Listed below are 10 crystals of space group I4_1md together with their density, maximum zone-centre phonon frequency without LO shift and volume per atom. These values were obtained from PET-MAD-S 1.6 calculations in UPET. It should be kept in mind that the mean atomic mass follows from the composition and was not calculated.

| crystal | mean atomic mass (u) | density (g/cm³) | max. phonon at Γ, no LO shift (cm⁻¹) | volume per atom (Å³) |
|---|---|---|---|---|
| WAs | 129.4 | 13.25 | 278.7 | 16.215 |
| NbBi | 150.9 | 10.87 | 224.3 | 23.052 |
| LuAuSeS | 120.7 | 8.94 | 264.1 | 22.439 |
| MoAs | 85.4 | 8.74 | 269.5 | 16.233 |
| NbAs | 83.9 | 7.94 | 271.2 | 17.556 |
| LaAlPb | 124.4 | 7.41 | 302.7 | 27.879 |
| LuAgSeS | 98.5 | 7.38 | 265.1 | 22.161 |
| LuCuSeS | 87.4 | 7.20 | 327.7 | 20.141 |
| NbP | 61.9 | 6.44 | 359.1 | 15.981 |
| SiGeO4 | 27.5 | 5.33 | 897.1 | 8.554 |

The maximum zone-centre phonon frequency without LO shift tends to decrease as the density increases. Crystals whose density is higher mostly show a lower maximum zone-centre phonon frequency without LO shift. The tendency is not followed by WAs and LuAgSeS. Here WAs has the higher density, 13.25 g/cm³ compared with 7.38 g/cm³, while its maximum zone-centre phonon frequency without LO shift of 278.7 cm⁻¹ is higher than the value of 265.1 cm⁻¹ for LuAgSeS. Substituting one element by its heavier group neighbours lowers the maximum zone-centre phonon frequency without LO shift step by step (LuCuSeS 327.7 cm⁻¹, LuAgSeS 265.1 cm⁻¹, LuAuSeS 264.1 cm⁻¹).